**Crystals that contain potassium and their calculated band gaps**

What you see in the table are the band gaps of 12 crystals that contain potassium, calculated with PBE+U using GPAW 26.7.0. These calculations use structures that were relaxed with a different method, PBE. The mean atomic mass is just the formula's atomic masses averaged, so it is not an output of the calculations.

```
crystal              band gap (eV)  mean atomic mass (u)
K3LiCr2O8 (P-3m1)            3.097                  25.4
KSbN2O8 (R-3)                2.233                  26.4
K3NaCr2O8 (P-3m1)            3.178                  26.6
KSbP2O8 (R-3)                3.008                  29.2
K3Cr2CuO8 (P-3m1)            1.931                  29.5
KV2SbO8 (R-3)                2.870                  32.6
K3CrAgSeO8 (P3m1)            2.590                  34.6
K3AgSe2O8 (P-3m1)            2.092                  36.5
Rb2KCr2AgO8 (P-3m1)          2.671                  39.3
K2TaNbO6 (R3m)               2.276                  44.8
Rb3K3Cu2O2 (P-4m2)           0.289                  53.3
Rb3K3Au2O2 (P-4m2)           0.222                  80.0
```

If you sort by band gap, the mean atomic mass tends to drop as you go along. It is a tendency, not a strict rule. One pair that breaks the pattern is KV2SbO8 and KSbN2O8. The band gap of KV2SbO8 is 2.870 eV and that of KSbN2O8 is 2.233 eV, yet the mean atomic mass of KV2SbO8, 32.6 u, is higher than the 26.4 u of KSbN2O8. Comparing Rb2KCr2AgO8 with K3Cr2CuO8 likewise goes against the trend. With 2.671 eV, Rb2KCr2AgO8 has a larger band gap than K3Cr2CuO8 at 1.931 eV, but Rb2KCr2AgO8 ends up with a mean atomic mass of 39.3 u, which is higher than the 29.5 u we get for K3Cr2CuO8. Averaged over the 3 crystals that contain rubidium, the band gap is 1.061 eV. Over the remaining crystals it is 2.586 eV. The band gap spans from 0.222 eV for Rb3K3Au2O2 up to 3.178 eV for K3NaCr2O8.